**Young's modulus, density and volume per atom for a set of crystals that contain gallium**

What follows is a table of 6 crystals that contain gallium with their Young's modulus, density and volume per atom, each value calculated with PET-OMat-S in UPET.

| crystal | structure | Young's modulus (GPa) | density (g/cm³) | volume per atom (Å³) |
|---|---|---|---|---|
| AlGaAg2Te4 | Pc | 42.5 | 5.408 | 31.6 |
| GaAuTe2 | R-3m | 64.8 | 8.635 | 25.1 |
| Mg4GaNi5 | P4/m | 77.0 | 5.593 | 13.7 |
| AlGaInAs3 | Pmm2 | 81.7 | 4.724 | 25.6 |
| Al3Ga2In3As2P6 | P1 | 95.3 | 3.978 | 23.5 |
| LiGaS2 | R-3m | 109.0 | 3.481 | 16.8 |

The Young's modulus tends to move opposite to the density, in the sense that crystals whose density is higher mostly have a lower Young's modulus. GaAuTe2 and AlGaAg2Te4 go against the trend. With a density of 8.635 g/cm³, GaAuTe2 lies above AlGaAg2Te4 at 5.408 g/cm³, while its Young's modulus is higher, at 64.8 GPa against 42.5 GPa. The highest density belongs to GaAuTe2 and the lowest density belongs to LiGaS2, with values of 8.635 g/cm³ and 3.481 g/cm³.